### Formation energy, density and volume per atom of crystals that contain chromium

For 10 crystals that contain chromium, the table gives the formation energy, density and volume per atom. These are calculated values, obtained with HSE06 in the unnamed plane-wave code. Note the difference in origin: the mean atomic mass follows from the formula, while the other values were calculated.

```
crystal              mean atomic mass (u)  formation energy (eV/atom)  density (g/cm³)  volume per atom (Å³)
CrWPO (P4/nmm)                         71                       -0.92              7.2                  16.4
CrMoP2 (P-3m1)                         52                       -0.38              6.7                  13.0
CrP (NiAs type)                        41                       -0.11              5.8                  11.8
Nb8Cr (I4/mmm)                         88                        0.15              8.6                  17.1
V2CrFe (Heusler)                       52                        0.28              7.5                  11.6
Cr2N (P-31m)                           39                        0.41              7.1                   9.2
NbCrMo (Imma)                          80                        0.42              8.7                  15.2
Cr2Al (I4/mmm)                         44                        0.54              5.9                  12.2
NbCr2 (cubic Laves)                    66                        0.69              8.1                  13.5
Cr6GeSn (P-6m2)                        63                        0.93              8.0                  13.1
```

The volume per atom ranges from 9.2 Å³ for Cr2N up to 17.1 Å³ for Nb8Cr. Crystals with a larger volume per atom mostly have a higher mean atomic mass as well. One exception: Cr2Al has a larger volume per atom than V2CrFe (12.2 Å³ against 11.6 Å³), while its mean atomic mass is lower (44 u against 52 u).